The 8 films with (100) faces that contain tungsten in the following table are characterised by their work function and density of states near the Fermi level, each value being the result of a calculation with PBEsol in Quantum ESPRESSO.

| crystal | crystal structure | film | work function (eV) | DOS within 0.2 eV of the Fermi level (states/eV per atom) |
|---|---|---|---|---|
| Ta2WMo2(100) | C2/m | 19.4 Å | 4.067 | 0.60 |
| Al2WMoSi2(100) | – | 8 Å, Al at the surface | 3.340 | 0.74 |
| AlW2MoSi5(100) | – | 12 Å, Al at the surface | 4.654 | 0.55 |
| Ta2W(100) | Fmmm | 4.8 Å | 3.718 | 0.84 |
| TiWO4(100) | I-4m2 | 3.9 Å | 4.059 | 0.50 |
| CoW2Mo2(100) | – | 13 Å, Co at the surface | 4.953 | 0.84 |
| NbWSi2Ge2(100) | – | 12 Å, Ge at the surface | 4.289 | 0.57 |
| W2MoSi5As(100) | – | 12 Å, As at the surface | 4.546 | 0.42 |

The work functions range from 3.340 eV for Al2WMoSi2(100) up to 4.953 eV for CoW2Mo2(100). In this table the density of states near the Fermi level does not follow the work function in any evident manner.